### The work function, density of states near the Fermi level, surface energy and mean nearest-neighbour distance of films with (10-10) faces

The following table gathers calculated work function, density of states near the Fermi level, surface energy and mean nearest-neighbour distance for 19 films with (10-10) faces. The calculations were performed in VASP 6.6.1 at the PBE level.

| crystal | crystal structure | film | work function (eV) | DOS within 0.2 eV of the Fermi level (states/eV per atom) | surface energy (J/m²) | mean nearest-neighbour distance (Å) |
|---|---|---|---|---|---|---|
| Ti(10-10) | hcp | 5.1 Å | 3.97 | 2.100 | 2.031 | 2.7416 |
| Ir(10-10) | hcp | 11.9 Å | 5.48 | 1.422 | 2.287 | 2.6867 |
| TiPdGe(10-10) | P-62m | 3.8 Å | 4.54 | 1.314 | 1.592 | 2.5733 |
| CoPd(10-10) | R-3m | 6.2 Å | 4.80 | 1.242 | 1.607 | 2.4860 |
| TiS(10-10) | NiAs type | 8.5 Å | 3.88 | 1.226 | 1.075 | 2.3998 |
| Hf(10-10) | hcp | 13.9 Å | 3.91 | 1.186 | 1.869 | 3.0968 |
| YMgTl(10-10) | P-62m | 6.5 Å | 3.22 | 1.143 | 1.122 | 2.9887 |
| FeNi(10-10) | R-3m | 5.1 Å | 4.53 | 1.115 | 2.207 | 2.4491 |
| Ti2AlC(10-10) | P6_3/mmc | 8.0 Å | 3.84 | 0.702 | 2.524 | 2.2456 |
| Na2LiSn(10-10) | P6_3/mmc | 4.3 Å | 2.77 | 0.690 | 0.443 | 2.8972 |
| Re2C(10-10) | P6_3/mmc | 7.4 Å | 5.02 | 0.597 | 3.523 | 2.1056 |
| CuAuSn2(10-10) | P-3m1 | 3.7 Å | 4.32 | 0.571 | 0.510 | 2.6616 |
| NiTe2(10-10) | CdI2 type | 16.6 Å | 4.75 | 0.557 | 0.437 | 2.5520 |
| CoNi2Si6(10-10) | P-3m1 | 6.6 Å | 4.79 | 0.530 | 1.550 | 2.3012 |
| Zr2NbN3(10-10) | P-3m1 | 11.1 Å | 3.77 | 0.465 | 2.261 | 2.1549 |
| ZrN(10-10) | NiAs type | 11.1 Å | 3.42 | 0.400 | 2.038 | 2.2544 |
| WMoC2(10-10) | P-3m1 | 10.1 Å | 4.56 | 0.376 | 2.297 | 2.1550 |
| RbC8(10-10) | P6/mmm | 17.2 Å | 2.82 | 0.369 | 2.334 | 1.6193 |
| Hf2TiCN2(10-10) | P-3m1 | 11.0 Å | 3.64 | 0.368 | 2.748 | 2.1167 |

The density of states near the Fermi level and the mean nearest-neighbour distance broadly rise together: where the one is higher, the other is usually larger as well. Compare CoPd(10-10) with Na2LiSn(10-10). With 1.242 states/eV per atom against 0.690 states/eV per atom, CoPd(10-10) has a higher density of states near the Fermi level, yet its mean nearest-neighbour distance of 2.4860 Å is smaller than the 2.8972 Å of Na2LiSn(10-10). A mean density of states near the Fermi level of 0.411 states/eV per atom is found for the 3 crystals that contain nitrogen, and one of 0.946 states/eV per atom for the remaining crystals. A similar density of states near the Fermi level does not guarantee a similar mean nearest-neighbour distance: Ti2AlC(10-10) (0.702 states/eV per atom) and Na2LiSn(10-10) (0.690 states/eV per atom) have mean nearest-neighbour distances of 2.2456 Å and 2.8972 Å respectively.